Here we consider 10 chlorine-doped crystals and report their maximum atomic spin moment and maximum gap near the Fermi level, which were calculated at the PBEsol level with the unnamed plane-wave code.

```
crystal     crystal structure                      defect  max. spin moment of an atom (μB)  max. gap near the Fermi level (eV)
GeSnSeS3                   P1  Cl-doped, cell of 36 atoms                             0.143                                 0.7
Mg2GaCuSe4              I-42m  Cl-doped, cell of 40 atoms                             0.217                                 0.6
Ba3SrTa2O9             P6_3/m  Cl-doped, cell of 30 atoms                             0.164                                 3.3
CaCO3                    R-3c  Cl-doped, cell of 40 atoms                             0.195                                 2.6
Ba2LaRuO6                 R-3  Cl-doped, cell of 30 atoms                             1.549                                 1.0
Gd2O3                    Ia-3  Cl-doped, cell of 40 atoms                             6.775                                 2.6
TiSiO4                     P2  Cl-doped, cell of 36 atoms                             0.257                                 3.4
Ca2GeO4                P2_1/c  Cl-doped, cell of 28 atoms                             0.131                                 1.9
Sc2AlGaO6                  Cm  Cl-doped, cell of 40 atoms                             0.153                                 2.5
Li3AsO4                Pmn2_1  Cl-doped, cell of 32 atoms                             0.142                                 2.5
```

Knowing the maximum atomic spin moment of a crystal in this set says little about its maximum gap near the Fermi level.